For 15 crystals of space group C2/m, we calculated the minimum direct gaps with PBEsol, using SIESTA 5.4.2, and gathered the results in the table. Mean atomic masses need no calculations of this kind, since the formula fixes them. Whether all of these crystals can be made remains an open question that calculations of this kind do not answer, and some exist only on paper.

| crystal | mean atomic mass (u) | minimum direct gap (eV) |
|---|---|---|
| Pb5Te2Se3 | 153 | 0.51 |
| LaTaSn2O6 | 65 | 1.76 |
| Hf2In2O7 | 64 | 2.61 |
| Na2In3AgS6 | 58 | 0.84 |
| ZrHf2GeO8 | 54 | 1.81 |
| TaNbO5 | 51 | 1.66 |
| TaAlN2O | 50 | 1.35 |
| AgNbO3 | 50 | 1.66 |
| Lu2Si2O7 | 47 | 4.65 |
| Ga2In2SiO8 | 40 | 1.55 |
| Li2HfO3 | 40 | 4.56 |
| Sc3InN4 | 38 | 1.40 |
| Sc3GaN4 | 33 | 1.24 |
| Sc3AlN4 | 27 | 1.27 |
| Sc2Si2O7 | 23 | 4.51 |

Lu2Si2O7 has the largest minimum direct gap in the table, at 4.65 eV, and Pb5Te2Se3 the smallest, at 0.51 eV. There is no clear trend linking mean atomic mass and minimum direct gap among these crystals. The series Sc3AlN4 1.27 eV, Sc3GaN4 1.24 eV, Sc3InN4 1.40 eV shows no steady trend in minimum direct gap down the group. The 3 crystals that contain silicon have a mean minimum direct gap of 3.57 eV, compared with 1.72 eV for the rest.